**Table of layer spacing and mean nearest-neighbour distance for sheets that contain tellurium**

For 13 sheets that contain tellurium, we calculated the layer spacing and mean nearest-neighbour distance with LDA, using VASP 6.6.1. The results are collected in the table below.

| crystal | form | layer spacing (Å) | mean nearest-neighbour distance (Å) |
|---|---|---|---|
| GePbTeC | 3 layers | 8.9519 | 2.268 |
| Ge2P2Te | 2 layers | 10.0205 | 2.404 |
| MoTeS | parallel, S over a hollow | 6.5280 | 2.497 |
| WTeSe | 3 layers | 6.7241 | 2.584 |
| ZnPbTe2 | 3 layers | 8.2568 | 2.715 |
| ZrTeSe | 2 layers | 6.2958 | 2.723 |
| InTe | 2 layers | 8.6522 | 2.778 |
| Sb2TeSe2 | turned 180°, Se over Se | 10.5754 | 2.848 |
| GeSb2Te4 | 2 layers | 13.4789 | 2.945 |
| Bi2Te2Se | turned 180°, Te over Te | 9.9475 | 2.997 |
| GeBi2Te4 | 2 layers | 13.5025 | 3.000 |
| Bi2Te3 | parallel, Te over a deeper Te | 10.0365 | 3.075 |
| PbBi2Te4 | 2 layers | 13.7291 | 3.098 |

PbBi2Te4 has the largest mean nearest-neighbour distance in the table, 3.098 Å, and GePbTeC the smallest, 2.268 Å. The layer spacing and the mean nearest-neighbour distance broadly follow each other in this table: where one is larger, the other is mostly larger. Compare GePbTeC and ZrTeSe: GePbTeC has a larger layer spacing, 8.9519 Å against 6.2958 Å, and still its mean nearest-neighbour distance of 2.268 Å is smaller than the 2.723 Å of ZrTeSe. Although the layer spacing of Ge2P2Te (10.0205 Å) is close to that of Bi2Te2Se (9.9475 Å), their mean nearest-neighbour distance differs clearly, 2.404 Å for Ge2P2Te and 2.997 Å for Bi2Te2Se.